## Maximum zone-centre phonon frequency without LO shift, transverse speed of sound and Poisson's ratio: values for crystals of space group P-6m2

Listed here are 13 crystals of space group P-6m2 with their maximum zone-centre phonon frequency without LO shift, transverse speed of sound and Poisson's ratio. The values were calculated with PET-OMat-S, using UPET.

| crystal | max. phonon at Γ, no LO shift (cm⁻¹) | transverse speed of sound (km/s) | Poisson's ratio |
|---|---|---|---|
| Ba2CuAuAs2 | 153.04 | 2.02 | 0.267 |
| ZrMn6Al3As3 | 414.03 | 3.81 | 0.219 |
| CoCuRu2 | 280.13 | 3.23 | 0.277 |
| CdNi2Ag2Ge | 224.72 | 1.83 | 0.373 |
| TiNb2CN2 | 650.21 | 4.87 | 0.250 |
| Mn3Fe3Si2 | 370.44 | 3.06 | 0.321 |
| NbCo6W | 290.15 | 3.35 | 0.278 |
| PtRu5 | 261.16 | 3.20 | 0.288 |
| Ta2Nb3C5 | 645.37 | 3.15 | 0.338 |
| NiAg3 | 213.68 | 1.84 | 0.357 |
| TiMoSi2 | 421.20 | 3.76 | 0.289 |
| TiTa4N5 | 613.33 | 4.00 | 0.233 |
| Nb5MoN6 | 642.45 | 4.52 | 0.276 |

As a rule, though not without exceptions, the crystals whose maximum zone-centre phonon frequency without LO shift is higher also have the higher transverse speed of sound. Compared with ZrMn6Al3As3, Ta2Nb3C5 has the higher maximum zone-centre phonon frequency without LO shift (645.37 cm⁻¹ against 414.03 cm⁻¹) and yet the lower transverse speed of sound (3.15 km/s against 3.81 km/s). These calculations say nothing about whether each crystal can be prepared, and some of them exist only on paper.